This table holds calculated volume per atom, band gap, density and effective electron mass for 16 crystals that contain zinc. The method was PBEsol, and the program VASP.

| crystal | structure | volume per atom (Å³) | band gap (eV) | density (g/cm³) | electron mass (mₑ) |
|---|---|---|---|---|---|
| MgZn2S3 | Imm2 | 20.316 | 2.426 | 3.42 | 0.196 |
| Zn2Be3Cd2S7 | R3m | 18.430 | 1.734 | 3.91 | 0.261 |
| ZnAl2GeO6 | I4/m | 10.675 | 0.990 | 4.48 | 0.294 |
| MgZn2O3 | R3 | 11.857 | 1.425 | 4.74 | 0.222 |
| CaZn3O4 | Cm | 13.048 | 1.297 | 4.78 | 0.216 |
| ZnAl4CdO8 | F-43m | 10.048 | 3.197 | 4.88 | 0.322 |
| ZnCd3SeS3 | Pm | 24.152 | 1.092 | 4.97 | 0.111 |
| Zn2Cd2Se3S | Pm | 24.395 | 0.862 | 5.31 | 0.087 |
| ZnAl4CdO8 | Amm2 | 9.102 | 2.903 | 5.39 | 0.312 |
| Zn2Cd3Se5 | R3m | 25.835 | 0.550 | 5.55 | 0.061 |
| MgZn3Cd2O6 | R3 | 13.195 | 0.607 | 5.68 | 0.128 |
| ZnCd3Te2Se2 | Pm | 29.577 | 0.353 | 5.72 | 0.057 |
| Zn4Cd4Te5Se3 | Pm | 28.672 | 0.533 | 5.74 | 0.063 |
| ZnTe | P6_422 | 25.150 | 0.451 | 6.37 | 0.055 |
| ZnGeN2 | R-3m | 9.508 | 0.746 | 7.25 | 0.428 |
| ZnPb4TeSe4 | P3m1 | 28.878 | 0.887 | 7.69 | 0.217 |

Among these crystals the band gap is largest for ZnAl4CdO8 (F-43m) (3.197 eV) and smallest for ZnCd3Te2Se2 (0.353 eV). In general, the band gap is larger where the effective electron mass is larger. One departure from this concerns ZnGeN2 and MgZn2S3. Although the effective electron mass of ZnGeN2 is larger, at 0.428 mₑ against 0.196 mₑ, its band gap is smaller, at 0.746 eV against 2.426 eV.